### Crystals of space group P-1: volume per atom and electronic permittivity

Below are volume per atom and electronic permittivity for 6 crystals of space group P-1. Every value is a calculated result. The calculations used PBEsol and were run in VASP 6.6.1.

```
crystal    volume per atom (Å³)  electronic relative permittivity
SrCaMg2O8                 11.46                             3.320
HfSi2GeO8                  9.28                             4.191
Zr2HfTiO8                 12.02                             5.662
ZnH2SO5                    9.71                             2.862
SrC2                      18.61                             3.725
Si2GeSnO8                  9.23                             3.982
```

No clear tendency links the volume per atom to the electronic permittivity in these data. Of all crystals in the table, SrC2 has the largest volume per atom, with 18.61 Å³. Si2GeSnO8 has the smallest, with 9.23 Å³.